## Table of minimum direct gaps for crystals of space group F-43m

Calculated values of minimum direct gaps are tabulated for 7 crystals of space group F-43m. The method is PBE and the program CP2K. The geometries used here come from relaxations with PBEsol. The mean atomic mass is fixed by the formula and is not an output of the calculations.

```
crystal     mean atomic mass (u)  minimum direct gap (eV)
Li5PO                       11.7                     0.66
Li5AsO                      17.9                     0.42
Li5SbO                      24.6                     0.82
Li5BiO                      37.1                     0.22
ZnGa4CdO8                   41.8                     2.10
BaSrZrTiO6                  46.0                     2.44
CaAlPbBiO6                  57.9                     0.36
```

The largest minimum direct gap belongs to BaSrZrTiO6 (2.44 eV) and the smallest to Li5BiO (0.22 eV). Across this table, the mean atomic mass gives no clear guide to the minimum direct gap.

No monotonic trend in the minimum direct gap appears down the group in Li5PO 0.66 eV, Li5AsO 0.42 eV, Li5SbO 0.82 eV, Li5BiO 0.22 eV. The 4 crystals that contain lithium have a mean minimum direct gap of 0.53 eV. The others average 1.63 eV.